# Crystals of the CdI2 type: lattice parameter c, elastic constant C12, Young's modulus and elastic constant C11

We calculated lattice parameter c, elastic constant C12, Young's modulus and elastic constant C11 for 10 crystals of the CdI2 type. All values come from rev-vdW-DF2 calculations carried out in VASP.

```
crystal	c (Å)	C12 (GPa)	Young's modulus (GPa)	C11 (GPa)
PtS2	4.8818	62.6	94.7	209.79
TaS2	5.8932	32.6	87.8	176.12
ZrS2	5.8089	26.4	63.5	134.87
HfSe2	6.1663	23.3	60.6	118.08
GeSe2	6.0533	41.3	42.6	101.80
TiTe2	6.5178	21.4	56.8	83.09
CoI2	6.2473	35.3	35.0	82.64
HfTe2	6.6778	14.4	52.8	77.02
ZrTe2	6.6593	14.5	53.5	72.45
SnBr2	6.3040	10.9	19.4	31.93
```

Of all the entries, HfTe2 reaches the largest lattice parameter c and PtS2 the smallest, with 6.6778 Å and 4.8818 Å respectively. On the whole, lattice parameter c and elastic constant C11 move in opposite directions here: where the lattice parameter c is larger, the elastic constant C11 is mostly lower. The tendency does not hold for HfTe2 and SnBr2. Although the lattice parameter c of HfTe2 is larger (6.6778 Å compared with 6.3040 Å), its elastic constant C11 of 77.02 GPa is higher than the 31.93 GPa of SnBr2. Of the crystals in the table, 3 contain sulfur. Their mean lattice parameter c is 5.5280 Å, against 6.3751 Å for the others.